Distance to the site's neighbours and change in volume per atom in point defects in crystals that contain silicon

For this comparison I took 10 point defects in crystals that contain silicon and calculated their distance to the site's neighbours and change in volume per atom with PBEsol, using GPAW 26.7.0.

| crystal | crystal structure | defect | mean distance to neighbours (Å) | change in volume (%) |
|---|---|---|---|---|
| Si3GeC2 | Pmm2 | In-doped, cell of 24 atoms | 2.3210 | 3.1 |
| Si6GeSn2C7 | P3m1 | 4.76% P | 2.2322 | 2.4 |
| Co2NiSi6 | P-3m1 | 4.17% In | 2.4619 | 2.1 |
| NbSi2 | I4/mmm | Ga-doped, cell of 27 atoms | 2.7173 | 0.7 |
| SiSnC2 | P3m1 | Pb-doped, cell of 48 atoms | 2.1862 | 0.6 |
| SiGe3 | P-4m2 | P-doped, cell of 32 atoms | 2.4253 | 0.4 |
| TiSiO4 | P321 | 4.17% N | 1.7909 | 0.4 |
| Co4SiGe3 | R3 | 12.5% Fe, −1% biaxial strain in the (0001) plane | 2.5873 | 0.1 |
| SiGe | wurtzite | 12.5% As | 2.4448 | 0.1 |
| Si | P6_3/mmc | S-doped, cell of 36 atoms | 2.4178 | -0.2 |

The change in volume per atom tells me little about the distance to the site's neighbours here. The two do not seem to be related in any clear way. Of all the crystals in the table, Ga-doped NbSi2 has the largest distance to the site's neighbours, 2.7173 Å. The smallest distance to the site's neighbours, 1.7909 Å, belongs to TiSiO4 with 4.17% N.